The table below lists the band gap and lattice parameter a of 10 crystals of space group Pm that contain oxygen, calculated with PW91 in SIESTA.

```
crystal,band gap (eV),a (Å)
BaCaTi2O6,2.2,3.9216
ZnHgS2O8,2.4,4.7963
ZnHgSeSO8,1.6,4.8855
TiV2WO8,0.0,4.6714
TaVO5,0.9,3.8338
TiTa2WO8,0.0,4.8683
TiIr2WO8,0.0,4.6489
TaNbV2O10,1.6,4.0067
KScHfSnO6,2.4,5.1495
ZnHgSe2O8,1.2,4.9894
```

The lattice parameter a ranges from 3.8338 Å for TaVO5 to 5.1495 Å for KScHfSnO6. Comparing the columns for band gap and lattice parameter a reveals no consistent trend. Averaged over the 3 crystals that contain vanadium, the lattice parameter a is 4.1706 Å. The average for the other crystals is 4.7514 Å.